The table lists the mean nearest-neighbour distance and density of 10 crystals of space group Pnma, calculated with PBEsol in GPAW. The mean atomic mass requires no calculation of the crystal. It follows from the formula alone.

```
crystal,mean nearest-neighbour distance (Å),density (g/cm³),mean atomic mass (u)
HfPtSi,2.55,14.03,134
CaTiO3,2.03,4.08,27
Rb3LiGe4,2.95,3.67,69
NbP,2.48,6.49,62
HfMoSi,2.57,10.32,101
IrGe,2.48,14.26,132
RhGe,2.46,9.76,88
MoGe2,2.58,8.63,80
FeHSe2,1.87,6.26,54
CoGe,2.32,8.57,66
```

A higher mean atomic mass is, for the most part, accompanied by a higher density. Rb3LiGe4 and NbP go against this tendency: Rb3LiGe4 has the higher mean atomic mass of the two (69 u against 62 u), yet its density, 3.67 g/cm³, is lower than that of NbP, 6.49 g/cm³.

The lower density of Rb3LiGe4 despite its heavier atoms follows from its volume per atom, 31.355 Å³, compared with 15.846 Å³ for NbP. The series CoGe 8.57 g/cm³, RhGe 9.76 g/cm³, IrGe 14.26 g/cm³ replaces one element by the next one down its group, and each replacement raises the density.